## Defect formation energy, outward shift of the neighbours and maximum shift of a host atom in point defects in crystals that contain oxygen

The defect formation energy, outward shift of the neighbours and maximum shift of a host atom of 10 point defects in crystals that contain oxygen follow. They were calculated with UPET 0.3.1, using PET-OMat-S.

| crystal | crystal structure | defect | defect formation energy (eV) | mean outward shift of neighbours (Å) | max. shift of a host atom (Å) |
|---|---|---|---|---|---|
| Hf2SiSnO8 | I-4m2 | Hf-on-Sn antisite, cell of 48 atoms | -5.5 | -0.007 | 0.090 |
| Zr3HfO8 | P1 | Hf-on-Zr antisite (site 3 of 3), cell of 36 atoms | -0.3 | -0.015 | 0.019 |
| GaCuO2 | P6_3/mmc | Ga-on-Cu antisite, cell of 32 atoms | 0.3 | 0.090 | 0.096 |
| CsKTl2O2 | P-1 | K vacancy, cell of 35 atoms | 1.5 | 0.268 | 0.279 |
| TiO | P-62m | Ti vacancy (3-fold site), cell of 35 atoms | 2.2 | 0.036 | 0.087 |
| ScNbO4 | P2/c | Sc-on-Nb antisite, cell of 24 atoms | 2.8 | 0.082 | 0.113 |
| ZnO | wurtzite | Zn vacancy, cell of 35 atoms | 5.3 | 0.212 | 0.254 |
| Mg2SiO4 | spinel | Mg vacancy, cell of 55 atoms | 7.7 | 0.110 | 0.150 |
| SrTiO3 | cubic perovskite | Sr-on-Ti antisite, cell of 35 atoms | 8.7 | 0.233 | 0.468 |
| ZrSiO4 | I4_1/amd | Si vacancy, cell of 35 atoms | 14.6 | 0.084 | 0.115 |

In most cases a larger outward shift of the neighbours goes with a larger maximum shift of a host atom. This is a tendency, not a law. Compare the Ga-on-Cu antisite in GaCuO2 and the Sc-on-Nb antisite in ScNbO4. The outward shift of the neighbours of the Ga-on-Cu antisite in GaCuO2 is larger: 0.090 Å against 0.082 Å. But its maximum shift of a host atom is smaller: 0.096 Å against 0.113 Å.

The defects have no charge, and the pure elements serve as the source and sink of atoms.